# Films that contain gold: mean nearest-neighbour distance and density of states near the Fermi level

Table below has 15 films that contain gold. Columns: mean nearest-neighbour distance and density of states near the Fermi level. All values calculated with PBEsol in GPAW 26.7.0.

| crystal | crystal structure | film | mean nearest-neighbour distance (Å) | DOS within 0.2 eV of the Fermi level (states/eV per atom) |
|---|---|---|---|---|
| Al2CuAu(100) | P2_1/m | 18.6 Å | 2.5063 | 0.2 |
| Cu2AuSn(10-10) | – | 7 Å, Au at the surface | 2.5173 | 0.5 |
| CuAu(100) | Pmmn | 8.4 Å | 2.5499 | 0.3 |
| AuGe2(311) | fluorite | 9.3 Å | 2.5843 | 0.3 |
| InCuAuSn(10-10) | – | 7 Å, In at the surface | 2.6265 | 0.4 |
| MnZn2Au(110) | P4/mmm | 7.8 Å | 2.6282 | 0.6 |
| CuAu2(0001) | P-3m1 | 19.9 Å | 2.6633 | 0.3 |
| ScAuGe(11-20) | P6_3mc | 4.3 Å | 2.6794 | 0.5 |
| Cu2Au2SnPb(001) | – | 13 Å, Pb at the surface | 2.7132 | 0.4 |
| Mn2Au5(100) | C2/m | 9.0 Å | 2.7278 | 0.4 |
| Ta2Au(110) | – | 14 Å, Au at the surface | 2.7818 | 1.0 |
| Zr4Zn2AuPd(110) | – | 10 Å, Au at the surface | 2.8283 | 1.1 |
| AlAu3Sn2(110) | – | 15 Å, Al at the surface | 2.8530 | 0.5 |
| YAuPb(110) | – | 10 Å, Au at the surface | 2.8668 | 0.5 |
| Ca3Au(010) | Pnma | 9.7 Å | 2.9893 | 0.9 |

Most crystals here follow one pattern. The larger the mean nearest-neighbour distance, the higher the density of states near the Fermi level. A few break it. One case that does not fit: CuAu2(0001) against Cu2AuSn(10-10). The mean nearest-neighbour distance of CuAu2(0001) is larger (2.6633 Å against 2.5173 Å). Its density of states near the Fermi level is lower (0.3 states/eV per atom against 0.5 states/eV per atom). For mean nearest-neighbour distance, Ca3Au(010) is at the top with 2.9893 Å and Al2CuAu(100) at the bottom with 2.5063 Å.